Table of surface energy, band gap, ionisation energy and electron affinity for films with (110) faces

The table lists the surface energy, band gap, ionisation energy and electron affinity of 15 films with (110) faces, calculated with r2SCAN in GPAW.

| crystal | crystal structure | film | surface energy (J/m²) | band gap (eV) | ionisation energy (eV) | electron affinity (eV) |
|---|---|---|---|---|---|---|
| AlN(110) | zinc blende | 15.5 Å | 2.523 | 3.3 | 5.834 | 2.50 |
| InN(110) | zinc blende | 8.8 Å | 1.533 | 0.6 | 5.317 | 4.73 |
| SrS(110) | rock salt | 8.5 Å | 0.904 | 2.7 | 4.342 | 1.61 |
| SrCaOsH6(110) | F-43m | 10.4 Å | 0.801 | 2.3 | 4.052 | 1.74 |
| GaAs(110) | zinc blende | 22.0 Å | 0.720 | 1.2 | 5.176 | 3.99 |
| BeS(110) | zinc blende | 10.3 Å | 0.704 | 3.4 | 6.777 | 3.33 |
| InAs(110) | zinc blende | 6.5 Å | 0.619 | 0.7 | 5.128 | 4.41 |
| CdGeAs2(110) | I-42d | 6.3 Å | 0.600 | 0.7 | 5.355 | 4.68 |
| ZnS(110) | zinc blende | 11.4 Å | 0.549 | 2.9 | 6.325 | 3.40 |
| Na3Sb(110) | Fm-3m | 10.7 Å | 0.399 | 0.7 | 3.352 | 2.68 |
| MgTe(110) | rock salt | 4.2 Å | 0.355 | 2.0 | 5.191 | 3.16 |
| CsYHgSe3(110) | Cmcm | 12.2 Å | 0.340 | 2.4 | 5.373 | 2.98 |
| TiSnS4(110) | Imma | 10.0 Å | 0.331 | 1.1 | 6.498 | 5.36 |
| InAgSe2(110) | I-42d | 4.3 Å | 0.309 | 2.2 | 6.122 | 3.89 |
| Na3BrCl2(110) | I4/mmm | 5.7 Å | 0.169 | 5.6 | 7.003 | 1.37 |

The largest electron affinity belongs to TiSnS4(110), at 5.36 eV. The smallest electron affinity belongs to Na3BrCl2(110), at 1.37 eV. There is a general trend in the table. When the band gap is larger, the electron affinity is in most cases smaller. The trend does not hold for BeS(110) and SrCaOsH6(110). Although BeS(110) has the larger band gap, 3.4 eV compared with 2.3 eV, its electron affinity of 3.33 eV is larger than that of SrCaOsH6(110), 1.74 eV.